# Films with (001) faces: surface energy and mean nearest-neighbour distance

This table holds calculated surface energy and mean nearest-neighbour distance for 8 films with (001) faces. The calculations used SevenNet-0+D3(BJ) and were run in SevenNet.

```
crystal      crystal structure    film  surface energy (J/m²)  mean nearest-neighbour distance (Å)
BeO(001)              P4_2/mnm  12.1 Å                  2.138                                 1.59
ZrTiO4(001)               P2/c   7.6 Å                  1.196                                 1.94
TaNO(001)               P2_1/c   7.7 Å                  1.900                                 1.95
SnO2(001)               rutile   8.0 Å                  2.027                                 2.02
MgO(001)             rock salt  10.4 Å                  1.312                                 2.10
ReTeS(001)               F-43m   5.1 Å                  0.639                                 2.46
RhAsTe(001)              P2_13  15.4 Å                  1.054                                 2.50
RbF(001)             rock salt  11.5 Å                  0.276                                 2.80
```

Where the mean nearest-neighbour distance is larger, the surface energy is mostly lower. The tendency does not hold for SnO2(001) and ZrTiO4(001). Here SnO2(001) has the larger mean nearest-neighbour distance, 2.02 Å against 1.94 Å, but a higher surface energy, 2.027 J/m² against 1.196 J/m². BeO(001) has the highest surface energy in the table, at 2.138 J/m². RbF(001) has the lowest, at 0.276 J/m².